### Calculated band gap, ionisation energy and surface energy for films that contain germanium

Below are 9 films that contain germanium. Their band gap, ionisation energy and surface energy come from PBE calculations carried out in Quantum ESPRESSO 7.5.

```
crystal          crystal structure    film  band gap (eV)  ionisation energy (eV)  surface energy (J/m²)
MgGeN2(100)                 Pna2_1   8.3 Å          1.264                    4.85                    1.6
SiGeO4(001)                   P2_1  14.3 Å          2.598                    8.07                    1.4
Si4GeC(010)                     Cm   3.6 Å          0.857                    5.10                    0.9
HfGeO4(100)                   Cmmm  13.2 Å          1.107                    7.84                    0.8
CaAl2Ge2(11-20)              P-3m1   8.4 Å          0.349                    3.85                    0.8
KNaGeF6(110)                 F-43m   8.8 Å          5.306                    8.38                    0.3
GeTe(11-20)                    R3m  16.9 Å          0.649                    4.76                    0.3
GeSe2(010)                    Fdd2  16.1 Å          1.051                    5.73                    0.2
Ge2BiSbTe5(010)                 Cm  12.3 Å          0.696                    4.72                    0.1
```

Comparing any two crystals, the one with the larger band gap usually has the higher ionisation energy too. For MgGeN2(100) and GeSe2(010), the band gap is 1.264 eV and 1.051 eV, and the ionisation energy is 4.85 eV and 5.73 eV. Here the crystal with the larger band gap has the lower ionisation energy, against the tendency. Among these crystals, CaAl2Ge2(11-20) has the smallest band gap, 0.349 eV, while that of KNaGeF6(110) is largest, 5.306 eV.